Table of Debye temperature, formation energy and density for crystals that contain iron

So far I have finished 12 crystals that contain iron. The table shows their Debye temperature, formation energy and density, all calculated with MACE-MPA-0 in MACE.

```
crystal      structure  elastic Debye temperature (K)  formation energy (eV/atom)  density (g/cm³)
Fe8Si7Ge            R3                         630.69                     −0.4487            6.769
FeCo2Mo3B3        Amm2                         575.57                     −0.3819            8.959
Fe2CoMo3B3        Amm2                         564.02                     −0.3566            8.890
Fe3NiB4           Imm2                         738.37                     −0.3209            7.175
Fe2PdPt           Pmmm                         354.61                     −0.1478           12.188
Fe3Ge       Cu3Au type                         402.17                     −0.0801            8.171
Fe2NiPt           P2/m                         350.16                     −0.0719           11.777
CrFe3NiPt           Pm                         301.96                      0.0267           10.511
MnFe3Co2          Cmmm                         474.94                      0.0268            8.187
Mn2Fe3Co3         Pmma                         438.58                      0.0497            8.163
Fe3W             Fm-3m                         369.63                      0.0705           11.747
FeGePb            Pbcm                         191.60                      0.2008            9.904
```

As far as I can see, the Debye temperature tends to run against the density: where the density is higher, the Debye temperature is usually lower. The trend fails for FeCo2Mo3B3 and Fe3Ge. FeCo2Mo3B3 leads in density, 8.959 g/cm³ to 8.171 g/cm³, and yet its Debye temperature of 575.57 K is higher than the 402.17 K of Fe3Ge. The same kind of exception appears for Fe2PdPt and FeGePb. With 12.188 g/cm³, the density of Fe2PdPt is higher than the 9.904 g/cm³ of FeGePb, yet the Debye temperature of Fe2PdPt, 354.61 K, is higher than that of FeGePb, 191.60 K. I split the table: the mean Debye temperature is 625.99 K for the 3 crystals that contain boron and 390.48 K for the remaining ones.